This table gives calculated values of the maximum gap near the Fermi level and defect formation energy for 13 point defects in crystals that contain germanium. All values come from PBE calculations run in VASP.

```
crystal,crystal structure,defect,max. gap near the Fermi level (eV),defect formation energy (eV)
GeSb4Te7,P-3m1,"Te interstitial, cell of 37 atoms",0.3,1.343
SiGe4,C2/m,"Si-on-Ge antisite (site 4 of 4), cell of 30 atoms",0.3,-0.019
SiGe,wurtzite,"Si-on-Ge antisite, cell of 48 atoms",0.4,-0.110
Si5Ge,P2/m,"H interstitial, cell of 25 atoms",0.4,1.408
ZnGeN2,R-3m,"Ge-on-Zn antisite, cell of 28 atoms",0.4,1.208
Si5Ge2,R-3m,"Ge-on-Si antisite (site 2 of 5), cell of 42 atoms",0.6,-0.054
Ge4SnTe4S,Cm,"Ge vacancy (next to 3 Te), cell of 29 atoms",0.6,0.403
GeS2,I-42d,"S-on-Ge antisite, cell of 24 atoms",1.0,3.707
Si4GeC5,I-4m2,"Si-on-Ge antisite, cell of 50 atoms",1.4,-1.348
HfGe2SnO8,C222,"Sn-on-Ge antisite, cell of 36 atoms",2.0,-0.122
AlGaGeO5,Pc,"Ge-on-Ga antisite (6-fold site), cell of 32 atoms",2.3,2.290
GeO2,P4_12_12,"H interstitial, cell of 25 atoms",2.8,1.267
CsRbGeF6,F-43m,"O interstitial, cell of 37 atoms",3.5,2.271
```

If you split the table into the 3 crystals that contain oxygen and the rest, the mean maximum gap near the Fermi level is 2.4 eV for the first group and 0.9 eV for the second. For these crystals, knowing the defect formation energy tells you little about the maximum gap near the Fermi level. The defects are neutral, and their energies are given for atoms exchanged with the pure elements.